Using WC as implemented in GPAW, we computed the effective electron mass and lattice parameter a of 6 crystals of space group C2. The table below summarizes these values.

```
crystal     electron mass (mₑ)  a (Å)
Li2Ga2Se3S                0.25  12.05
Li2Ga2SeS3                0.30  11.79
AlPSe2S2                  0.59   8.01
GaPSe2S2                  0.62   7.93
ZrSi2O6                   0.62   9.92
ScPSe2S2                  0.81   7.99
```

The largest effective electron mass in the table belongs to ScPSe2S2 (0.81 mₑ), and the smallest belongs to Li2Ga2Se3S (0.25 mₑ). In general, the lattice parameter a is smaller where the effective electron mass is larger, although the trend is not strict. Compare ZrSi2O6 with AlPSe2S2. The effective electron mass is larger for ZrSi2O6 (0.62 mₑ against 0.59 mₑ), but the lattice parameter a of ZrSi2O6 is larger (9.92 Å against 8.01 Å). The 3 crystals that contain gallium have a mean effective electron mass of 0.39 mₑ, while the others average 0.67 mₑ.